I calculated the density and volume per atom of 11 crystals of space group R-3m with PBE, using VASP 6.6.1, and collected the results in the following table. No calculation was needed for the mean atomic mass, as it was obtained from the formula of each crystal.

```
crystal	density (g/cm³)	mean atomic mass (u)	volume per atom (Å³)
Ge2P	5.11	59	19.09
Rb2ClF	3.12	56	30.00
MgTe4	5.31	107	33.47
Al3Si2I	3.26	44	22.41
BeCd2S3	4.75	55	19.22
Nb	8.34	93	18.50
Be3As2	4.27	35	13.76
Te3O7	3.32	49	24.76
Cu2BrCl	5.47	61	18.39
Sr2Be2Te3	3.90	82	35.02
SiO2	3.13	20	10.61
```

At the top end, the density of Nb was 8.34 g/cm³. At the bottom end was Rb2ClF, with a density of 3.12 g/cm³. Crystals with a higher mean atomic mass tended to have a higher density as well. This did not hold for Rb2ClF and Be3As2. The mean atomic mass of Rb2ClF was higher, 56 u against 35 u, yet its density was lower, 3.12 g/cm³ against 4.27 g/cm³. Even with heavier atoms, Rb2ClF ended up less dense than Be3As2. The reason was the volume per atom, which was 30.00 Å³ for Rb2ClF and only 13.76 Å³ for Be3As2. Sr2Be2Te3 and Ge2P likewise went against the tendency. In our results Sr2Be2Te3 showed the higher mean atomic mass (82 u versus 59 u) together with a lower density (3.90 g/cm³ versus 5.11 g/cm³). The volume per atom explained why Sr2Be2Te3 was less dense than Ge2P despite its heavier atoms: it was 35.02 Å³ for Sr2Be2Te3 against 19.09 Å³ for Ge2P.